### Computed shear modulus, volume per atom and band gap of crystals that contain gallium

For 9 crystals that contain gallium, the table gives the shear modulus, volume per atom and band gap as calculated with PBEsol. The calculations were run in VASP 6.6.1.

```
crystal         structure  shear modulus (GPa)  volume per atom (Å³)  band gap (eV)
Al4GaInAs6           C222                37.34                 23.67          1.143
Sr2GaSbO6           Fm-3m                97.27                 12.25          1.025
Sc2AlGaN4              Cm               137.04                 10.12          0.906
ZrGaAu       half-Heusler                52.70                 20.08          0.618
Ga2CuAgO4           P-6m2                54.04                 11.44          0.431
Ga4SbAsP2           P-42m                43.05                 22.68          0.229
AlGa4Sb2As3           R3m                33.78                 25.16          0.000
Li2MgGa          P6_3/mmc                12.53                 18.71          0.000
GaMo3               Pm-3n               127.50                 14.85          0.000
```

Of all the crystals here, Sc2AlGaN4 has the highest shear modulus (137.04 GPa), while Li2MgGa has the lowest (12.53 GPa). On the whole, the volume per atom tends to be smaller where the shear modulus is higher.

This does not hold for Al4GaInAs6 and Li2MgGa. Although Al4GaInAs6 has a higher shear modulus, 37.34 GPa against 12.53 GPa, its volume per atom of 23.67 Å³ is larger than the 18.71 Å³ of Li2MgGa. GaMo3 and Ga2CuAgO4 go against the tendency as well: GaMo3 has the higher shear modulus (127.50 GPa against 54.04 GPa), yet its volume per atom of 14.85 Å³ is larger than the 11.44 Å³ of Ga2CuAgO4. Taking the 3 crystals that contain arsenic on their own, their shear modulus averages 38.06 GPa, against 80.18 GPa for the rest.

Whether every one of these crystals can be made is not something these calculations can tell us, and a few exist only on paper.